I calculated the density, formation energy, lattice parameter a and band gap of 14 crystals with the rock-salt structure with PBE+D3, using CP2K, and the values are collected below.

```
crystal  density (g/cm³)  formation energy (eV/atom)  a (Å)  band gap (eV)
KCl                 1.90                     -2.1567  6.387           5.01
NaCl                2.12                     -1.9933  5.681           4.99
LiCl                2.13                     -2.0006  5.094           6.42
RbCl                2.62                     -2.1508  6.747           4.74
MgS                 2.67                     -1.5415  5.195           2.77
BP                  3.53                      0.5645  4.285           0.00
CaSe                3.79                     -2.0924  5.932           2.22
BaSe                4.87                     -2.1031  6.658           2.10
InAs                6.75                     -0.0705  5.717           0.00
GaN                 7.20                     -0.1221  4.259           0.37
LuS                 9.05                     -2.0152  5.335           0.00
LuTe                9.25                     -1.1395  6.013           0.00
LuSe                9.59                     -1.6073  5.602           0.00
LuN                11.92                     -1.9723  4.722           0.00
```

LuN has the highest density in the table (11.92 g/cm³), and KCl has the lowest density (1.90 g/cm³). Crystals with a higher density mostly have a smaller band gap. One exception is GaN: its density is higher than that of BP (7.20 g/cm³ against 3.53 g/cm³), yet its band gap is larger (0.37 eV against 0.00 eV). The mean density is 9.95 g/cm³ for the 4 crystals that contain lutetium and 3.76 g/cm³ for the remaining ones. The series LiCl 2.13 g/cm³, NaCl 2.12 g/cm³, KCl 1.90 g/cm³, RbCl 2.62 g/cm³ changes a single element down its group, but the density shows no steady trend. With PBE+D3, calculated band gaps usually come out smaller than measured values.